The mean nearest-neighbour distance and density given here for 18 crystals of space group P4/mmm that contain oxygen come from PBEsol calculations in GPAW. The formula, not the calculation, gives the mean atomic mass.

| crystal | mean nearest-neighbour distance (Å) | density (g/cm³) | mean atomic mass (u) |
|---|---|---|---|
| Ca2TiNbO6 | 2.09 | 4.38 | 32 |
| CaCuO2 | 2.06 | 4.86 | 34 |
| LaYTi2O6 | 2.09 | 5.97 | 42 |
| CaTi2PbO6 | 2.10 | 6.21 | 44 |
| BaHfAl2O6 | 2.00 | 7.40 | 47 |
| La2VNiO6 | 2.06 | 7.12 | 48 |
| SrTi2PbO6 | 2.12 | 6.75 | 49 |
| CdFeO2 | 2.06 | 7.26 | 50 |
| Ba3Ti2SnO9 | 2.16 | 6.51 | 51 |
| Sr2CeSnO6 | 2.25 | 5.83 | 53 |
| CaTaNO2 | 2.15 | 6.96 | 53 |
| BaTi2PbO6 | 2.13 | 7.21 | 54 |
| Sc2BiBrO4 | 2.17 | 5.11 | 55 |
| In3ClO4 | 2.27 | 6.02 | 55 |
| La2HgGeO6 | 2.13 | 7.91 | 65 |
| Ba2LuTaO6 | 2.20 | 8.22 | 73 |
| TiPbSeO2 | 2.27 | 7.51 | 73 |
| LuBi2BrO4 | 2.39 | 9.17 | 92 |

As a rule, the mean nearest-neighbour distance is larger where the mean atomic mass is higher. Against this, La2HgGeO6 has a higher mean atomic mass than Sr2CeSnO6 (65 u against 53 u) but a smaller mean nearest-neighbour distance (2.13 Å against 2.25 Å). LuBi2BrO4 has the largest mean nearest-neighbour distance in the table (2.39 Å), BaHfAl2O6 the smallest mean nearest-neighbour distance (2.00 Å). Down the group, the mean nearest-neighbour distance increases step by step: CaTi2PbO6 2.10 Å, SrTi2PbO6 2.12 Å, BaTi2PbO6 2.13 Å.